For 8 crystals that contain fluorine, this entry gives Grüneisen parameter and entropy at 298 K as obtained from PBEsol calculations in VASP.

```
crystal,Grüneisen parameter at 300 K,entropy at 298 K (J/(K·mol of atoms))
CsRbF2 (P4/mmm),1.8,44.28
BaSr3F8 (Pm-3m),1.7,28.61
CaZnSbF (P4/nmm),1.6,36.07
CsRb3F4 (Pm-3m),1.8,42.48
Cs4HF3 (Pm-3m),1.7,43.90
RbKMg2F6 (Fm-3m),1.5,24.95
GaInF6 (R-3),0.6,24.39
GaF3 (R-3c),0.7,21.73
```

The 3 crystals that contain caesium have a mean Grüneisen parameter of 1.8. The others average 1.2. Crystals with a larger Grüneisen parameter tend to have a higher entropy at 298 K as well. BaSr3F8 runs against this tendency: its Grüneisen parameter of 1.7 is larger than that of CaZnSbF (1.6), yet its entropy at 298 K, 28.61 J/(K·mol of atoms), is lower than the 36.07 J/(K·mol of atoms) of CaZnSbF.